Here we present minimum optical phonon frequency, Fermi velocity and density for 12 crystals of space group F-43m that contain gallium, all calculated with PBEsol in GPAW 26.7.0.

| crystal | min. optical phonon at Γ (cm⁻¹) | mean Fermi velocity (×10⁵ m/s) | density (g/cm³) |
|---|---|---|---|
| Li2GaRh | 179 | 7.79 | 5.893 |
| Li2GaPd | 156 | 8.56 | 5.742 |
| Li2GaPt | 153 | 8.67 | 8.501 |
| Li2GaAu | 135 | 10.39 | 7.922 |
| LiGaAgPt | 134 | 10.04 | 10.628 |
| GaCu2Ag | 131 | 12.11 | 9.277 |
| LiGaAuPt | 121 | 10.12 | 12.934 |
| LiGaInPt | 118 | 10.87 | 10.138 |
| Na2GaIn | 110 | 7.61 | 4.327 |
| KMg2Ga | 87 | 6.04 | 2.588 |
| KZn2Ga | 70 | 7.79 | 4.858 |
| KGaHg2 | 56 | 8.75 | 8.580 |

At the two ends of the density range sit LiGaAuPt, with 12.934 g/cm³, and KMg2Ga, with 2.588 g/cm³. The Fermi velocity and the density broadly rise together: where the Fermi velocity is higher, the density is mostly higher. The trend does not hold for GaCu2Ag and LiGaAuPt. Although GaCu2Ag has the higher Fermi velocity (12.11 ×10⁵ m/s versus 10.12 ×10⁵ m/s), its density of 9.277 g/cm³ is lower than the 12.934 g/cm³ of LiGaAuPt. Another counterexample comes from Li2GaAu and LiGaAgPt. Although Li2GaAu shows the higher Fermi velocity of the two, at 10.39 ×10⁵ m/s against 10.04 ×10⁵ m/s, its density is lower, with 7.922 g/cm³ for Li2GaAu and 10.628 g/cm³ for LiGaAgPt. On average, the density is 10.550 g/cm³ for the 4 crystals that contain platinum and 6.148 g/cm³ for the others. These results do not tell us if every crystal listed can be made. Some exist only on paper.